### Crystals that contain indium: maximum zone-centre phonon frequency without LO shift and elastic constant C12

The values of maximum zone-centre phonon frequency without LO shift and elastic constant C12 shown here for 11 crystals that contain indium were obtained from calculations with SevenNet-0+D3(BJ), run in SevenNet 0.13.0.

\begin{tabular}{lrrr}
\hline
crystal & structure & max. phonon at Γ, no LO shift (cm⁻¹) & C12 (GPa) \\
\hline
AlGa2InO6 & P-3m1 & 672 & 178.08 \\
La2TiInO6 & R-3 & 529 & 148.89 \\
ScGa6InN8 & R-3m & 656 & 145.88 \\
LuGa2InO6 & P-3m1 & 676 & 134.57 \\
MgZnIn4O8 & F-43m & 577 & 113.71 \\
Ga5In2N7 & I-4m2 & 634 & 66.24 \\
GaInS2 & R3m & 318 & 37.11 \\
In4Se3S & P3m1 & 263 & 32.53 \\
Ga7InSe7S & P3m1 & 297 & 28.61 \\
In2HgS4 & I-4 & 306 & 27.81 \\
Ga3InTe2Se2 & P3m1 & 259 & 24.94 \\
\hline
\end{tabular}

In most pairs of crystals, the one with the higher maximum zone-centre phonon frequency without LO shift also has the higher elastic constant C12. A departure from this pattern is seen for LuGa2InO6 and La2TiInO6. Their maximum zone-centre phonon frequencies without LO shift are 676 cm⁻¹ and 529 cm⁻¹, so LuGa2InO6 has the higher maximum zone-centre phonon frequency without LO shift, but the elastic constants C12 are 134.57 GPa and 148.89 GPa, so the elastic constant C12 of LuGa2InO6 is lower. Among these crystals, AlGa2InO6 has the highest elastic constant C12, 178.08 GPa, and Ga3InTe2Se2 has the lowest, 24.94 GPa.